For 14 crystals of space group P3m1, Poisson's ratio, elastic constant C11 and mean nearest-neighbour distance were calculated with PBEsol using the unnamed plane-wave code. The results are tabulated below.

| crystal | Poisson's ratio | C11 (GPa) | mean nearest-neighbour distance (Å) |
|---|---|---|---|
| Ga4SbAs2P | 0.257 | 119.4 | 2.44 |
| YScInN3 | 0.260 | 353.4 | 2.30 |
| Ti2Al9Ni2Cu2 | 0.264 | 194.9 | 2.48 |
| TiNb2CN2 | 0.275 | 522.9 | 2.16 |
| AlGaInSb3 | 0.276 | 85.6 | 2.68 |
| Al2InAs2P | 0.279 | 126.3 | 2.44 |
| Y3Sc2InAs6 | 0.280 | 144.7 | 2.79 |
| Al2GaInSb4 | 0.280 | 86.1 | 2.68 |
| Ta2NbVC2 | 0.289 | 469.6 | 2.13 |
| TiSiC2 | 0.325 | 340.1 | 1.93 |
| Zn5CdTe3Se3 | 0.328 | 80.4 | 2.52 |
| MgHfN2 | 0.336 | 347.6 | 2.07 |
| TaAlN2 | 0.346 | 322.5 | 1.94 |
| Mg3Hg3Te4Se2 | 0.356 | 64.9 | 2.72 |

Of the crystals listed, Y3Sc2InAs6 has the largest mean nearest-neighbour distance (2.79 Å) and TiSiC2 the smallest mean nearest-neighbour distance (1.93 Å). In most cases, the elastic constant C11 decreases as the mean nearest-neighbour distance increases. Against this tendency, TiNb2CN2 has a larger mean nearest-neighbour distance than TiSiC2 (2.16 Å against 1.93 Å) and still a higher elastic constant C11 (522.9 GPa against 340.1 GPa).